### Calculated values: band gap and effective electron mass of crystals that contain oxygen

The table lists band gap and effective electron mass for 17 crystals that contain oxygen. All values were calculated with rSCAN in Quantum ESPRESSO. Before these calculations, all crystal structures had been relaxed with r2SCAN.

| crystal | band gap (eV) | electron mass (mₑ) |
|---|---|---|
| SiO2 (P6_222) | 6.19 | 0.517 |
| Y2O3 (P-3m1) | 4.69 | 0.795 |
| Zr3HfO8 (Amm2) | 4.68 | 0.840 |
| KTaO3 (R-3) | 4.62 | 2.446 |
| La2O3 (P-3m1) | 4.26 | 0.955 |
| CsNbO3 (Amm2) | 4.13 | 1.429 |
| LaScO3 (P3m1) | 4.04 | 0.987 |
| TiO2 (P6_3/mmc) | 3.89 | 1.039 |
| Zr2HfSiO8 (Pm) | 3.27 | 0.716 |
| Ba2HfTiO6 (P4mm) | 2.92 | 0.666 |
| NaNbO3 (R3m) | 2.81 | 0.775 |
| NaLiO2 (P6_3/mmc) | 2.71 | 1.182 |
| Na2TaNbO6 (Pmm2) | 2.50 | 0.468 |
| BaSc2TiO6 (R32) | 2.40 | 1.075 |
| BaSrHfTiO6 (P4/mmm) | 2.31 | 0.709 |
| TaNb2VO10 (Pm) | 1.29 | 1.985 |
| Zn3CdO4 (Amm2) | 0.74 | 0.154 |

- KTaO3 has the largest effective electron mass in the table, 2.446 mₑ. Zn3CdO4 has the smallest effective electron mass, 0.154 mₑ.
- Sorting these crystals by band gap gives no clear order in effective electron mass.
- The band gap of Zr3HfO8 (4.68 eV) is close to that of KTaO3 (4.62 eV). The effective electron mass, though, is 0.840 mₑ for Zr3HfO8 and 2.446 mₑ for KTaO3.
- The table can be split by whether the crystals contain tantalum. The 3 that do have a mean effective electron mass of 1.633 mₑ. The others have a mean of 0.846 mₑ.